## Magnetocrystalline anisotropy per volume, volume per atom and density of crystals of space group Cmmm

The magnetocrystalline anisotropy per volume, volume per atom and density below are computed values. We got them with PBEsol in VASP, for 8 crystals of space group Cmmm.

```
crystal   magnetic anisotropy per volume, positive for an easy axis (MJ/m³)  volume per atom (Å³)  density (g/cm³)
MnPt7                                                                   0.9                 14.77            19.96
MnPd7                                                                  -0.1                 14.42            11.51
CrNi5                                                                   0.2                 10.47             9.13
MnNi7                                                                  -0.2                 10.60             9.12
MnNi5                                                                   0.2                 10.66             9.05
Al3Fe4Ni                                                               -0.1                 11.12             6.77
Al3Fe5                                                                 -0.2                 11.13             6.72
Al3FeNi4                                                               -0.6                 11.53             6.69
```

The magnetocrystalline anisotropy per volume runs from -0.6 MJ/m³ for Al3FeNi4 up to 0.9 MJ/m³ for MnPt7. Put the magnetocrystalline anisotropy per volume next to the density. Mostly, when one goes up, so does the other. Here's an exception. The magnetocrystalline anisotropy per volume of MnNi5, 0.2 MJ/m³, is higher than the -0.1 MJ/m³ of MnPd7. Even so, the density of MnNi5 is lower: 9.05 g/cm³, where MnPd7 has 11.51 g/cm³. Same thing with Al3Fe4Ni and MnNi7. Look at magnetocrystalline anisotropy per volume first. Al3Fe4Ni is at -0.1 MJ/m³ and MnNi7 is at -0.2 MJ/m³, so Al3Fe4Ni has the higher magnetocrystalline anisotropy per volume. Now density. Al3Fe4Ni is at 6.77 g/cm³ and MnNi7 is at 9.12 g/cm³. So the density of Al3Fe4Ni is lower. Take MnNi7 -0.2 MJ/m³, MnPd7 -0.1 MJ/m³, MnPt7 0.9 MJ/m³. One element swaps for the next one down the group. The magnetocrystalline anisotropy per volume rises each time.